**Calculated maximum atomic spin moments of crystals that contain sulfur**

Using LDA in SIESTA, we calculated the maximum atomic spin moments of 9 crystals that contain sulfur, and the results are collected in the table below. The structures used here come from an earlier relaxation with rVV10, a different method from the one used for the values. The mean atomic mass needs no calculation of this kind, as it follows from the formula alone.

```
crystal              max. spin moment of an atom (μB)  mean atomic mass (u)
MnPS3 (C2/m)                                      4.3                  36.4
Mn2SeS (P4mm)                                     3.6                  55.2
VGe2SbS5 (P3m1)                                   2.0                  53.1
NiPS3 (C2/m)                                      1.0                  37.2
Nb3VSe2S6 (P3m1)                                  0.8                  56.7
Ti3VSe2S6 (P3m1)                                  0.8                  45.4
VW3Se2S6 (P3m1)                                   0.7                  79.4
V2Te2SeS (Cm)                                     0.7                  78.0
ZrMo2Sn2S10 (P-3m1)                               0.0                  56.1
```

Where the maximum atomic spin moment is larger, the mean atomic mass is usually lower. The trend is not without exceptions. The maximum atomic spin moment of Mn2SeS is larger than that of NiPS3, 3.6 μB compared with 1.0 μB, but the mean atomic mass of Mn2SeS is higher: 55.2 u against 37.2 u. For maximum atomic spin moment, MnPS3 sits at the upper end of the table with 4.3 μB and ZrMo2Sn2S10 at the lower end with 0.0 μB.